Screening of crystals that contain boron by density of states near the Fermi level and transverse speed of sound

Using VASP with PBEsol, we computed the density of states near the Fermi level and transverse speed of sound for a set of 12 crystals that contain boron, listed in the table that follows.

| crystal | structure | DOS within 0.2 eV of the Fermi level (states/eV per atom) | transverse speed of sound (km/s) |
|---|---|---|---|
| MoB2 | P6_3/mmc | 0.207 | 5.7 |
| FeB2 | P6/mmm | 0.649 | 4.9 |
| InBSb2 | P3m1 | 0.260 | 1.9 |
| PdW2B2 | Immm | 0.314 | 3.1 |
| Cd3BN3 | P4/mmm | 0.082 | 2.1 |
| AlB2 | P6/mmm | 0.124 | 6.5 |
| MoB3 | R-3m | 0.117 | 6.3 |
| VAlB | Cmcm | 0.620 | 5.6 |
| Ti3AlB | Pm-3m | 0.594 | 5.1 |
| CoW2B2 | Immm | 0.477 | 3.9 |
| YB6 | Pm-3m | 0.120 | 4.6 |
| Ta3B2 | P4/mbm | 0.276 | 3.6 |

Among these crystals, FeB2 has the highest density of states near the Fermi level, at 0.649 states/eV per atom, while Cd3BN3 has the lowest density of states near the Fermi level, at 0.082 states/eV per atom. Sorting by transverse speed of sound leaves the density of states near the Fermi level without a clear pattern.